**Work function and density of states near the Fermi level of films that contain copper**

The table below lists the work function and density of states near the Fermi level of 15 films that contain copper, all calculated with PBE in CP2K. The crystal structures had been relaxed beforehand with PBEsol.

| crystal | crystal structure | film | work function (eV) | DOS within 0.2 eV of the Fermi level (states/eV per atom) |
|---|---|---|---|---|
| Al5NiCu2Ag2(010) | Cm | 4.1 Å | 4.386 | 0.63 |
| Ni6Cu2AuSn3(10-10) | P-3m1 | 7.3 Å | 4.682 | 0.71 |
| ZrCuSiAs(100) | P4/nmm | 5.5 Å | 4.612 | 0.60 |
| CuSe2(100) | Pnnm | 15.0 Å | 4.998 | 0.45 |
| Al2InNiCu2(10-10) | – | 7 Å, In at the surface | 4.317 | 0.38 |
| NbCu(11-20) | NiAs type | 6.0 Å | 3.938 | 1.04 |
| CuS(0001) | P6_3/mmc | 5.4 Å | 4.596 | 0.54 |
| Ti2CuAu(110) | P4mm | 9.0 Å | 4.418 | 0.84 |
| CuAuSn2(11-20) | P-3m1 | 4.2 Å | 4.523 | 0.60 |
| CdCuS2(11-20) | P3m1 | 7.6 Å | 5.686 | 0.49 |
| CuIr2(101) | I4/mcm | 8.8 Å | 5.108 | 1.09 |
| NiCuSe2S2(110) | P2/m | 8.7 Å | 4.930 | 0.59 |
| MgAl2Cu(001) | Cmcm | 14.2 Å | 4.381 | 0.35 |
| YCu(110) | CsCl type | 7.3 Å | 3.227 | 0.86 |
| InCu2Au2Sn(100) | I4mm | 4.0 Å | 4.372 | 0.45 |

CuIr2(101) gave the highest density of states near the Fermi level of all the crystals listed (1.09 states/eV per atom), and MgAl2Cu(001) gave the lowest density of states near the Fermi level (0.35 states/eV per atom). The density of states near the Fermi level did not follow the work function in any clear way across these crystals. Ti2CuAu(110) and MgAl2Cu(001) had nearly the same work function (4.418 eV and 4.381 eV) but a clearly different density of states near the Fermi level: 0.84 states/eV per atom against 0.35 states/eV per atom. We compared the 3 crystals that contain aluminium with the rest: their mean density of states near the Fermi level was 0.45 states/eV per atom, compared with 0.69 states/eV per atom for the others.